Consider the 11 crystals of three elements in the table below, whose densities of states near the Fermi level have been obtained from PBEsol calculations run in SIESTA. The calculations were done on structures relaxed beforehand with a separate method, PBE. The mean atomic mass is simply obtained from the formula of each crystal, not from the calculations.

| crystal | structure | mean atomic mass (u) | DOS within 0.2 eV of the Fermi level (states/eV per atom) |
|---|---|---|---|
| ZrSiGe2 | P3m1 | 66 | 0.39 |
| TaNb2C3 | Immm | 67 | 0.33 |
| InAgSn | Cm | 114 | 0.42 |
| MgPt4Sn | F-43m | 154 | 0.69 |
| AlCu2Pt | C2/m | 87 | 0.30 |
| SrIn2Pt | Cmcm | 128 | 0.43 |
| Zr2MoN3 | Immm | 53 | 0.42 |
| TaVSe5 | I4mm | 90 | 0.56 |
| NiPt4Ge5 | P3m1 | 120 | 0.45 |
| Ag3Pd3Sn2 | R-3m | 110 | 0.36 |
| TiAl3N4 | Pm-3m | 23 | 0.17 |

- The density of states near the Fermi level and the mean atomic mass tend to rise together: where the density of states near the Fermi level is higher, the mean atomic mass is usually higher too.
- One exception is Zr2MoN3 compared with AlCu2Pt. Its density of states near the Fermi level of 0.42 states/eV per atom exceeds the 0.30 states/eV per atom of AlCu2Pt, while its mean atomic mass of 53 u is lower than the 87 u of AlCu2Pt.
- Once more the tendency fails for TaVSe5 and InAgSn. Of the two, TaVSe5 shows the higher density of states near the Fermi level, 0.56 states/eV per atom against 0.42 states/eV per atom, but TaVSe5's mean atomic mass of 90 u is lower than the value of 114 u obtained for InAgSn.
- The density of states near the Fermi level is highest for MgPt4Sn, at 0.69 states/eV per atom, and lowest for TiAl3N4, at 0.17 states/eV per atom.